Mean nearest-neighbour distance and density across crystals that contain niobium

The table lists the mean nearest-neighbour distance and density of 8 crystals that contain niobium, calculated with PW91 in SIESTA 5.4.2. No calculation is needed for the mean atomic mass, which the formula fixes.

\begin{tabular}{lrrrr}
\hline
crystal & structure & mean nearest-neighbour distance (Å) & mean atomic mass (u) & density (g/cm³) \\
\hline
CsNbF6 & R-3 & 2.0762 & 42.5 & 3.7 \\
K2TaNbO6 & R3m & 2.1104 & 44.8 & 5.7 \\
Ba2NbBiO6 & P4/mmm & 2.2785 & 67.3 & 6.8 \\
NbNi6Mo & P2\_1/m & 2.5142 & 67.6 & 9.3 \\
Nb3Si & Pm-3n & 2.6370 & 76.7 & 7.6 \\
HfTa2Nb2C5 & Imm2 & 2.2465 & 78.6 & 11.3 \\
Nb3Ge & Pm-3n & 2.6637 & 87.8 & 8.4 \\
Nb3Sn & Pm-3n & 2.7451 & 99.4 & 8.7 \\
\hline
\end{tabular}

The largest mean nearest-neighbour distance in the table belongs to Nb3Sn (2.7451 Å), the smallest to CsNbF6 (2.0762 Å). Broadly, a higher mean atomic mass goes with a larger mean nearest-neighbour distance in this set. Despite a mean atomic mass of 78.6 u, higher than the 67.6 u of NbNi6Mo, HfTa2Nb2C5 has a mean nearest-neighbour distance of 2.2465 Å, which is smaller than the 2.5142 Å of NbNi6Mo. Down the group, the mean nearest-neighbour distance rises at every step: Nb3Si 2.6370 Å, Nb3Ge 2.6637 Å, Nb3Sn 2.7451 Å. Because PW91 usually gives slightly larger volumes than measured, the densities here are likely slightly too low.